## Shear modulus, bulk modulus and mean nearest-neighbour distance in a set of crystals that contain lithium

The table below gives the shear modulus, bulk modulus and mean nearest-neighbour distance of 7 crystals that contain lithium, calculated with PBE in GPAW.

| crystal | shear modulus (GPa) | bulk modulus (GPa) | mean nearest-neighbour distance (Å) |
|---|---|---|---|
| LiZn2Au (Heusler) | 23.94 | 83.36 | 2.70 |
| LiGa2Pt (Heusler) | 32.67 | 103.67 | 2.68 |
| Na2LiGa3Se3S3 (P31m) | 20.84 | 43.74 | 2.61 |
| Li9Ge4 (P6_3/mmc) | 25.21 | 34.15 | 2.60 |
| LiZnAs (half-Heusler) | 40.20 | 54.93 | 2.59 |
| LiPSe2 (Cc) | 13.78 | 20.15 | 2.40 |
| Li2Al2SeS3 (Pm) | 17.28 | 33.73 | 2.27 |

On the whole, the mean nearest-neighbour distance and the bulk modulus rise together: a larger mean nearest-neighbour distance mostly goes with a higher bulk modulus. For LiZn2Au and LiGa2Pt, the relation is reversed. The mean nearest-neighbour distance of LiZn2Au is larger (2.70 Å against 2.68 Å), but its bulk modulus is lower (83.36 GPa against 103.67 GPa). At 2.70 Å, the mean nearest-neighbour distance of LiZn2Au is the largest in the set. At the other end is Li2Al2SeS3, with 2.27 Å.